Films with (111) faces: computed electron affinity and minimum direct gap

Using VASP 6.6.1 at the HSE06 level, we obtain the electron affinity and minimum direct gap of 11 films with (111) faces, listed in the table. The crystal structures stem from an earlier relaxation with PBEsol.

```
crystal        crystal structure                              film  electron affinity (eV)  minimum direct gap (eV)
Ge3F(111)                      –  10 Å, H-capped, F at the surface                    6.65                      0.9
Si3F(111)                      –   9 Å, H-capped, F at the surface                    5.57                      2.2
Si3Br(111)                     –  9 Å, H-capped, Br at the surface                    4.23                      2.3
Ag2O(111)                  Pn-3m                             8.1 Å                    4.15                      1.6
Cs2TiCl6(111)              Fm-3m                            11.8 Å                    3.84                      3.7
Cu2O(111)                  Pn-3m                             9.8 Å                    3.75                      1.9
Si(111)                  diamond                   9.4 Å, H-capped                    3.47                      2.6
Sr3Cl2F4(111)                  –           10 Å, Cl at the surface                    2.69                      6.9
Li2Se(111)          antifluorite                            13.7 Å                    1.15                      4.0
CaF2(111)               fluorite                            15.7 Å                    1.08                      8.8
C(111)                   diamond                  12.3 Å, H-capped                    0.84                      3.3
```

In most cases a larger electron affinity comes with a smaller minimum direct gap. A comparison of Sr3Cl2F4(111) and C(111) runs against this tendency. Sr3Cl2F4(111) has the larger electron affinity of the two (2.69 eV against 0.84 eV), while its minimum direct gap (6.9 eV) is larger than that of C(111) (3.3 eV). Among the crystals, CaF2(111) reaches the largest minimum direct gap with 8.8 eV, while Ge3F(111) shows the smallest minimum direct gap with 0.9 eV.